Band gaps for a set of crystals that contain calcium

The table below lists the band gaps of 9 crystals that contain calcium, calculated with WC in FLEUR. Before these calculations, the structures had been relaxed with r2SCAN. Keep in mind that the mean atomic mass comes from the formula alone, not from the calculations.

```
crystal,band gap (eV),mean atomic mass (u)
Ca4Bi2O (I4/mmm),0.792,84.90
Ca3PbO (Pm-3m),0.000,68.69
Ca3SnO (Pm-3m),0.000,50.99
BaCaNb2O6 (P4/mmm),0.000,45.92
SrCaTiSnO6 (Pmmm),2.873,39.03
Ca2MgWO6 (Fm-3m),2.836,38.43
CaZn3O4 (R-3m),1.555,37.53
CaO (rock salt),3.559,28.04
CaH2 (rutile),2.703,14.03
```

As a rule, the band gap tends to be smaller where the mean atomic mass is higher. Compare Ca4Bi2O and Ca3SnO: Ca4Bi2O has a higher mean atomic mass, 84.90 u against 50.99 u, and still its band gap of 0.792 eV is larger than the 0.000 eV of Ca3SnO.